The table below lists the bulk modulus and Young's modulus of 15 crystals that contain arsenic. All values were calculated with PBEsol in the unnamed code.

| crystal | structure | bulk modulus (GPa) | Young's modulus (GPa) |
|---|---|---|---|
| Li9Sb2As | Immm | 34.89 | 69.12 |
| Li9SbAs2 | Immm | 37.48 | 73.10 |
| In4Bi3As | P-43m | 39.44 | 40.65 |
| In2BiAs | P-4m2 | 43.82 | 47.54 |
| In4BiAs3 | P-43m | 49.09 | 57.52 |
| InAs | zinc blende | 55.63 | 68.75 |
| GaIn6As7 | R3 | 57.23 | 71.72 |
| Ga2In5As7 | R3m | 58.13 | 73.30 |
| In6SbAsP4 | C222 | 59.15 | 72.18 |
| ZnSiSbAs | I2_12_12_1 | 64.10 | 92.38 |
| GaIn2AsP2 | Cm | 67.36 | 89.83 |
| AlInAsP | P3m1 | 68.67 | 86.71 |
| Zn2Si2SbAs3 | C2 | 69.45 | 101.67 |
| Ga3AsN2 | I-4m2 | 127.39 | 149.17 |
| TiVAs | P4/nmm | 131.77 | 190.82 |

Of the crystals in the table, TiVAs has the highest bulk modulus, at 131.77 GPa, and Li9Sb2As has the lowest, at 34.89 GPa. In this table, a higher bulk modulus mostly goes along with a higher Young's modulus. One exception is InAs compared with Li9SbAs2: its bulk modulus is higher, 55.63 GPa against 37.48 GPa, but its Young's modulus of 68.75 GPa is lower than the 73.10 GPa of Li9SbAs2. The 3 crystals that contain bismuth have a mean bulk modulus of 44.12 GPa, against 69.27 GPa for the rest.